The defect formation energy and maximum shift of a host atom of titanium vacancies

The values in the table are the defect formation energy and maximum shift of a host atom of 20 titanium vacancies, each calculated with PBE in VASP.

| crystal | crystal structure | defect | defect formation energy (eV) | max. shift of a host atom (Å) |
|---|---|---|---|---|
| Hf2TiC3 | P-3m1 | Ti vacancy, cell of 23 atoms | 8.90 | 0.09 |
| TiAlC2 | R-3m | Ti vacancy, cell of 27 atoms | 8.00 | 0.11 |
| HfTiS4 | Pc | Ti vacancy, cell of 23 atoms | 5.89 | 0.87 |
| Ti2Ta2NbC5 | C2/m | Ti vacancy, cell of 29 atoms | 5.74 | 0.10 |
| ZrHfTi2Se8 | Pm | Ti vacancy (site 1 of 2), cell of 23 atoms | 4.51 | 1.32 |
| Zr2HfTiN2 | Amm2 | Ti vacancy, cell of 23 atoms | 3.37 | 0.17 |
| TiWN | P3m1 | Ti vacancy, cell of 26 atoms | 3.16 | 0.05 |
| ZrTiSi2 | Pmn2_1 | Ti vacancy, cell of 31 atoms | 3.15 | 0.12 |
| Zr3Ti2Si3 | P6_3/mcm | Ti vacancy, cell of 31 atoms | 3.15 | 0.12 |
| HfTi3CN3 | P4/mmm | Ti vacancy (next to 6 N), cell of 31 atoms | 3.11 | 0.11 |
| Hf2TiN3 | P-3m1 | Ti vacancy, cell of 47 atoms | 3.00 | 0.11 |
| ZrHfTi2N4 | I-4m2 | Ti vacancy (site 1 of 2), cell of 31 atoms | 2.40 | 0.10 |
| Ti3Se4 | P6_3/m | Ti vacancy, cell of 27 atoms | 2.40 | 0.08 |
| ZrTi2H3 | Ama2 | Ti vacancy (site 1 of 2), cell of 23 atoms | 2.34 | 0.21 |
| Ti2Ag | I4/mmm | Ti vacancy, cell of 26 atoms | 2.26 | 0.08 |
| Ti5Nb3Si8 | Cmmm | Ti vacancy (site 3 of 3), cell of 31 atoms | 2.04 | 0.15 |
| Zr2TiPtSi4 | Pm | Ti vacancy, cell of 31 atoms | 1.98 | 0.18 |
| TiTaNi4 | F-43m | Ti vacancy, cell of 23 atoms | 1.98 | 0.33 |
| TiAlCu | P3m1 | Ti vacancy, cell of 26 atoms | 1.77 | 0.06 |
| Ti2N | P4_2/mnm | Ti vacancy, cell of 23 atoms | 1.67 | 0.11 |

The maximum shift of a host atom ranged from 0.05 Å for the Ti vacancy in TiWN to 1.32 Å for the Ti vacancy in ZrHfTi2Se8. In this table, the defect formation energy and the maximum shift of a host atom showed no clear relation to each other. Each defect carried no charge, and its energy was counted relative to the pure elements with which atoms were exchanged.